Listed below are 14 films that contain antimony with their band gap and mean nearest-neighbour distance, calculated in VASP 6.6.1 at the PBEsol level.

| crystal | crystal structure | film | band gap (eV) | mean nearest-neighbour distance (Å) |
|---|---|---|---|---|
| B3SbAs2(11-20) | P3m1 | 7.0 Å | 0.265 | 2.0637 |
| Al2B2SbAs3(010) | Cm | 9.3 Å | 0.384 | 2.1930 |
| CoNiSbI(11-20) | P3m1 | 3.9 Å | 0.000 | 2.4818 |
| Al4GaSb4P(11-20) | R3m | 8.5 Å | 0.691 | 2.5619 |
| AlGa3Sb4(010) | Cm | 8.7 Å | 0.561 | 2.6448 |
| Li3Sb(110) | Fm-3m | 6.9 Å | 0.620 | 2.6915 |
| GaInBiSb(11-20) | R3m | 4.5 Å | 0.875 | 2.6973 |
| CdSb(001) | Pbca | 4.3 Å | 0.932 | 2.7339 |
| LaCuSb2(100) | P4/nmm | 4.3 Å | 0.000 | 2.7529 |
| TiSb2(101) | I4/mcm | 6.5 Å | 0.000 | 2.7599 |
| Ga2InSb2As(100) | I-4m2 | 5.5 Å | 0.000 | 2.7650 |
| SnSb(100) | I-4m2 | 8.9 Å | 0.000 | 2.9966 |
| Ca2SbBr(11-20) | P-6m2 | 10.6 Å | 1.191 | 3.0197 |
| YSb(001) | – | 12 Å, Y at the surface | 0.000 | 3.0219 |

For SnSb(100) and Ca2SbBr(11-20), the mean nearest-neighbour distance nearly coincides (2.9966 Å, 3.0197 Å), while the band gap separates them (0.000 eV, 1.191 eV). No consistent trend connects the mean nearest-neighbour distance with the band gap here.